We calculated the formation energies of 17 crystals of three elements with LDA, using VASP. The results are summarized in the table. The mean atomic mass in the table follows from the chemical formula alone.

| crystal | structure | mean atomic mass (u) | formation energy (eV/atom) |
|---|---|---|---|
| SnPbSb2 | P-6m2 | 142.36 | 0.1210 |
| KCd4P3 | R-3m | 72.71 | −0.1806 |
| V2AlRe | Heusler | 78.77 | −0.2016 |
| Al4CuRu | R-3m | 45.42 | −0.2702 |
| Co7Si2Ge2 | P3m1 | 55.81 | −0.3280 |
| MoSiGe | Cm | 65.55 | −0.3925 |
| Ga2NiRu | P4/mmm | 74.80 | −0.4023 |
| Ti2Co3Ir3 | R-3m | 106.15 | −0.5138 |
| LaGa3Cu | I-4m2 | 82.33 | −0.5599 |
| La3ScGe3 | P-6m2 | 97.08 | −0.7052 |
| Mg5Te4S | R3m | 66.40 | −0.9348 |
| GaAgO2 | P3m1 | 52.40 | −1.1869 |
| CdNiF4 | P4/mmm | 41.18 | −1.8686 |
| NaBrF | I4/mmm | 40.63 | −1.9470 |
| MgGeO3 | P4mm | 28.99 | −2.2512 |
| AlInO3 | C2/m | 37.96 | −2.5844 |
| Ti3GeO8 | Imm2 | 28.69 | −3.0323 |

At 0.1210 eV/atom, the formation energy of SnPbSb2 is the highest in the set. At the other end is Ti3GeO8, with −3.0323 eV/atom. On the whole, the formation energy and the mean atomic mass rise together: a higher formation energy mostly goes with a higher mean atomic mass. One exception is Al4CuRu. Its formation energy of −0.2702 eV/atom is higher than the −0.7052 eV/atom of La3ScGe3, but its mean atomic mass, 45.42 u, is lower than that of La3ScGe3, 97.08 u. The mean formation energy is −2.2637 eV/atom among the 4 crystals that contain oxygen and −0.6295 eV/atom among those that do not.